### Table of band gap, volume per atom and density for crystals of space group R3m

For 11 crystals of space group R3m, the band gap, volume per atom and density were calculated with rSCAN in VASP and collected in the table below. The column of mean atomic mass was derived from the chemical formula alone and was not calculated.

| crystal | band gap (eV) | volume per atom (Å³) | mean atomic mass (u) | density (g/cm³) |
|---|---|---|---|---|
| Li2Cd4AgAu | 0.0 | 18.3 | 96.0 | 8.71 |
| SiSn2Pb | 0.0 | 33.0 | 118.2 | 5.95 |
| Ti2AlN | 0.0 | 13.1 | 34.2 | 4.34 |
| In2AsP | 0.4 | 27.0 | 83.9 | 5.15 |
| Si3Ge7 | 0.7 | 22.0 | 59.3 | 4.47 |
| InAlSb2 | 0.8 | 32.3 | 96.3 | 4.95 |
| Tl3AsSe3 | 1.0 | 30.1 | 132.1 | 7.28 |
| ZrSiC2 | 1.3 | 13.3 | 35.8 | 4.47 |
| Al3InP4 | 1.5 | 21.7 | 40.0 | 3.06 |
| TiSiC2 | 1.5 | 11.7 | 25.0 | 3.55 |
| BaTiO3 | 2.8 | 13.1 | 46.6 | 5.92 |

A larger volume per atom tended to go with a higher mean atomic mass in this table. Si3Ge7 and Li2Cd4AgAu did not fit this. The volume per atom of Si3Ge7 was larger (22.0 Å³ against 18.3 Å³), but its mean atomic mass, 59.3 u, was lower than the 96.0 u of Li2Cd4AgAu.